For 12 gallium-doped crystals, the density of states near the Fermi level, change in volume per atom and distance to the site's neighbours given here were computed with PBEsol, using the unnamed plane-wave code.

| crystal | crystal structure | defect | DOS within 0.4 eV of the Fermi level (states/eV per atom) | change in volume (%) | mean distance to neighbours (Å) |
|---|---|---|---|---|---|
| Si2Ge2SnC | Cm | Ga-doped, cell of 36 atoms | 0.2 | -1.547 | 2.34 |
| CuSn | NiAs type | Ga-doped, cell of 32 atoms | 0.3 | -1.291 | 2.60 |
| Th8Cd3Cu | P422 | Ga-doped, cell of 24 atoms | 1.2 | -0.871 | 2.75 |
| Zr2InC | P6_3/mmc | Ga-doped, cell of 32 atoms | 0.3 | -0.824 | 3.21 |
| Zn2Ni2SbAs | P4mm | Ga-doped, cell of 24 atoms | 0.4 | -0.368 | 2.66 |
| Al7Cu | P2/m | Ga-doped, cell of 32 atoms | 0.4 | 0.044 | 2.84 |
| Ti2SiGe | Pmmm | Ga-doped, cell of 32 atoms | 0.6 | 0.264 | 2.78 |
| FeCo | CsCl type | Ga-doped, cell of 32 atoms | 0.7 | 0.296 | 2.46 |
| Lu2Zn17 | R-3m | Ga-doped, cell of 38 atoms | 0.2 | 0.357 | 2.60 |
| HfSi2 | Cmcm | Ga-doped, cell of 30 atoms | 0.2 | 0.371 | 2.70 |
| Al2NiPt | I4/mmm | Ga-doped, cell of 32 atoms | 0.4 | 0.462 | 2.79 |
| ThCoSi3 | I4mm | Ga-doped, cell of 25 atoms | 0.4 | 0.719 | 2.34 |

Within this table there is no discernible connection between the density of states near the Fermi level and the change in volume per atom. Of the crystals in the table, Ga-doped ThCoSi3 has the largest change in volume per atom, at 0.719 %, and Ga-doped Si2Ge2SnC has the smallest, at -1.547 %.